# Point defects in crystals that contain tin: change in volume per atom and distance to the site's neighbours

The values in the following table are change in volume per atom and distance to the site's neighbours for 13 point defects in crystals that contain tin, all computed with PBE in SIESTA.

| crystal | crystal structure | defect | change in volume (%) | mean distance to neighbours (Å) |
|---|---|---|---|---|
| SiSn | I-4m2 | 6.67% B | −2.9 | 2.15 |
| Si3Sn | P-4m2 | As-doped, cell of 32 atoms | −1.7 | 2.49 |
| CdSnO3 | C2/m | Zn-doped, cell of 30 atoms | −1.3 | 2.02 |
| SnPbTe2 | R-3m | 25% Sb | −1.2 | 3.22 |
| Ag3Sn | Pmmn | 12.5% In | −0.3 | 3.03 |
| Cu3Ag3Sn2 | Pmm2 | 8.33% Au | 0.2 | 2.93 |
| Au5Sn | R32 | Sb-doped, cell of 24 atoms | 0.2 | 3.00 |
| Si4Ge3Sn3 | R3m | 8.33% P | 0.4 | 2.56 |
| SnSeS | C2 | Sb-doped, cell of 24 atoms | 0.5 | 3.00 |
| SiSn3O8 | R-3 | Sb-doped, cell of 24 atoms | 1.7 | 2.17 |
| Cu3PtSn4 | P2/m | 16.7% Zn | 1.8 | 2.77 |
| Ni3Cu3Sn2 | P-6m2 | 16.7% Ag | 2.9 | 2.75 |
| Si3Ge4Sn | Amm2 | 12.5% Bi, −2.4% biaxial strain in the (010) plane | 4.4 | 2.72 |

Distance to the site's neighbours and change in volume per atom do not appear to be connected in any clear way here.